The table gives the ionisation energy, band gap and electron affinity calculated for 8 films with (001) faces that contain oxygen. The calculations were performed with GPAW 26.7.0 at the LDA level. The structures used here were obtained from a preceding relaxation with PBE.

| crystal | crystal structure | film | ionisation energy (eV) | band gap (eV) | electron affinity (eV) |
|---|---|---|---|---|---|
| GeO2(001) | Pa-3 | 4.8 Å | 7.737 | 1.04 | 6.70 |
| SnO2(001) | rutile | 8.1 Å | 6.498 | 0.15 | 6.34 |
| Si2SnO6(001) | C2/c | 5.1 Å | 7.078 | 1.73 | 5.34 |
| ZnWO4(001) | P2/c | 10.0 Å | 8.074 | 3.11 | 4.97 |
| SiO2(001) | P4_12_12 | 10.7 Å | 8.389 | 3.58 | 4.81 |
| MgTi2O5(001) | Cmcm | 15.2 Å | 6.482 | 1.97 | 4.51 |
| HfO2(001) | P2_1/c | 7.9 Å | 7.547 | 3.98 | 3.57 |
| Li2SO4(001) | P2_1/c | 8.0 Å | 7.261 | 5.68 | 1.59 |

A larger band gap is generally accompanied by a smaller electron affinity, although the trend is not strict. Contrary to this tendency, GeO2(001) has a larger band gap than SnO2(001) (1.04 eV against 0.15 eV), while its electron affinity is larger (6.70 eV against 6.34 eV). The band gap ranges from 0.15 eV for SnO2(001) to 5.68 eV for Li2SO4(001).